This table holds calculated ionisation energy, band gap and electron affinity for 8 films with (11-20) faces. The method is PBEsol, and the program is VASP. All crystal structures had first been relaxed with PBE.

```
crystal	crystal structure	film	ionisation energy (eV)	band gap (eV)	electron affinity (eV)
BaSr2PbO4(11-20)	–	8 Å, Pb at the surface	4.02	2.625	1.40
ScAlN2(11-20)	P3m1	6.7 Å	4.43	2.241	2.19
YScO3(11-20)	P3m1	3.5 Å	5.07	3.160	1.91
BP(11-20)	R-3m	8.1 Å	5.37	0.278	5.10
ZnHg4Se5(11-20)	R3m	8.7 Å	5.49	0.713	4.78
Cd2TeSe(11-20)	P3m1	9.1 Å	5.62	1.437	4.19
CdZnS2(11-20)	R3m	4.0 Å	6.12	2.372	3.75
ScAlO3(11-20)	R3c	10.2 Å	6.74	3.855	2.88
```

- Of all entries, ScAlO3(11-20) has the largest band gap (3.855 eV) and BP(11-20) the smallest (0.278 eV).
- Crystals with a larger band gap mostly have a smaller electron affinity.
- Compare ScAlO3(11-20) with BaSr2PbO4(11-20). With 3.855 eV, ScAlO3(11-20) has the larger band gap (against 2.625 eV), yet its electron affinity of 2.88 eV is larger than the 1.40 eV of BaSr2PbO4(11-20).